# Calculated formation energies for crystals that contain titanium

The table holds calculated formation energies. It covers 14 crystals that contain titanium. The calculations used PBEsol in SIESTA. The mean atomic mass is taken directly from the formula.

```
crystal        structure  mean atomic mass (u)  formation energy (eV/atom)
Ba2ZrTiO6         P4/mmm                    51                     -3.4530
Sr3TiMoO7           I4mm                    43                     -3.0155
TiVO4             I4_1md                    27                     -2.8448
TiTaNb2O8             Cm                    45                     -2.8005
Zr2TiN3             P2/m                    45                     -2.1541
ZrTi2N3             Cmcm                    38                     -2.0953
Zr2Ti2CrN5          Immm                    40                     -1.8325
Ba2TiVS6           P-3m1                    57                     -1.8233
Ti4TeS7              R3m                    45                     -1.3588
TiNiSi      half-Heusler                    45                     -0.8174
TiMoSi             P-62m                    57                     -0.6405
TiTaRh6            Fm-3m                   106                     -0.6383
TiCd              P4/nmm                    80                     -0.1048
TiW2                Fmmm                   139                     -0.0324
```

TiW2 has the highest formation energy in the table, -0.0324 eV/atom. Ba2ZrTiO6 has the lowest formation energy, -3.4530 eV/atom. The formation energy and the mean atomic mass tend to rise together. A higher formation energy usually comes with a higher mean atomic mass. Compare Zr2Ti2CrN5 and Ba2ZrTiO6. The formation energy of Zr2Ti2CrN5 is higher: -1.8325 eV/atom against -3.4530 eV/atom. But its mean atomic mass is lower: 40 u against 51 u. Same formation energy, nearly: -0.6405 eV/atom for TiMoSi, -0.6383 eV/atom for TiTaRh6. The mean atomic mass, however, is 57 u and 106 u.